## Crystals that contain manganese: elastic constant C12, elastic constant C11, Young's modulus and Poisson's ratio

For 9 crystals that contain manganese I give here the elastic constant C12, elastic constant C11, Young's modulus and Poisson's ratio. The values come from my own calculations with PET-OMat-S, run in UPET 0.3.1.

\begin{tabular}{lrrrrr}
\hline
crystal & structure & C12 (GPa) & C11 (GPa) & Young's modulus (GPa) & Poisson's ratio \\
\hline
Mn5Ga3 & P6\_3/mcm & 100.42 & 160.43 & 104 & 0.27 \\
MnFePd2 & I-4m2 & 144.98 & 169.88 & 120 & 0.33 \\
Mn2CoCuGeSn & P-6m2 & 119.73 & 187.10 & 93 & 0.35 \\
Mg4MnN4 & P-43m & 68.22 & 204.24 & 126 & 0.32 \\
Mn2SiO4 & spinel & 117.07 & 248.48 & 197 & 0.30 \\
Zr2VMn4W & R-3m & 117.99 & 255.66 & 175 & 0.33 \\
Mn2Fe & P-3m1 & 98.77 & 274.68 & 175 & 0.29 \\
MnFeCo2 & P4/mmm & 67.21 & 295.68 & 227 & 0.26 \\
MnCo3Ni & R3m & 78.24 & 299.90 & 238 & 0.21 \\
\hline
\end{tabular}

On the whole, the elastic constant C12 is higher where the Poisson's ratio is higher. The elastic constant C12 of Mg4MnN4 is lower than that of Mn5Ga3 (68.22 GPa against 100.42 GPa), even though Mg4MnN4 has the higher Poisson's ratio (0.32 against 0.27). I find the highest elastic constant C12 for MnFePd2 and the lowest for MnFeCo2, at 144.98 GPa and 67.21 GPa respectively.